Listed below are the work function and density of states near the Fermi level of 10 films with (110) faces. All values were obtained from calculations with HSE06 in the unnamed plane-wave code. Prior to these calculations, all structures were relaxed with PBEsol.

```
crystal             crystal structure                     film  work function (eV)  DOS within 0.2 eV of the Fermi level (states/eV per atom)
V4SeO7(110)                         –  13 Å, Se at the surface               5.659                                                      0.074
Ta5RuW4(110)                        –   9 Å, Ru at the surface               4.838                                                      0.619
Ti2TaBi(110)                        –  12 Å, Bi at the surface               4.213                                                      0.519
Ta10NiRuW8(110)                     –   9 Å, Ni at the surface               4.849                                                      0.603
Ti10Ta5Bi3P2(110)                   –   12 Å, P at the surface               4.024                                                      0.571
Nb2Au3(110)                    I4/mmm                    4.1 Å               4.335                                                      0.722
ZnAl5Pd6(110)                       –  10 Å, Zn at the surface               4.190                                                      0.241
Ag8Au(110)                          –  12 Å, Ag at the surface               4.117                                                      0.259
Ti10Ta5Bi3Sb2(110)                  –  12 Å, Sb at the surface               4.271                                                      0.530
Ta10CuRuW8(110)                     –   9 Å, Cu at the surface               4.851                                                      0.564
```

The work function and the density of states near the Fermi level do not appear to be related in any clear way here. Of the crystals listed, Nb2Au3(110) has the highest density of states near the Fermi level, at 0.722 states/eV per atom, and V4SeO7(110) the lowest, at 0.074 states/eV per atom.